Computed volume per atom, maximum atomic spin moment and formation energy for a set of crystals of space group Cmmm that contain carbon

The table below collects the calculated volume per atom, maximum atomic spin moment and formation energy of 9 crystals of space group Cmmm that contain carbon, obtained with PBE in VASP. As with any calculations of this type, they do not establish that all of these crystals can be made, and some exist only on paper.

```
crystal,volume per atom (Å³),max. spin moment of an atom (μB),formation energy (eV/atom)
La4Ni13C4,13.8,0.00,-0.278
Lu5Cr2B2C5,13.6,0.00,-0.227
Lu5Fe2B2C5,13.3,0.99,-0.216
Cr5B4C2,8.1,1.55,-0.093
Lu5Cr19C6,12.5,1.34,0.073
Zn5Ni4Rh4C4,11.4,0.00,0.177
La2Fe3C6,10.8,1.57,0.190
Fe5Co8C4,9.7,2.86,0.213
Mn2AlC2,9.1,0.45,0.386
```

The volume per atom ranges from 8.1 Å³ for Cr5B4C2 to 13.8 Å³ for La4Ni13C4. Broadly, the volume per atom and the formation energy move in opposite directions, with some exceptions. Against this tendency, La2Fe3C6 has a larger volume per atom than Cr5B4C2 (10.8 Å³ against 8.1 Å³) but a higher formation energy (0.190 eV/atom against −0.093 eV/atom). Among the 3 crystals that contain lutetium, the mean volume per atom is 13.1 Å³, compared with 10.5 Å³ for the remaining ones.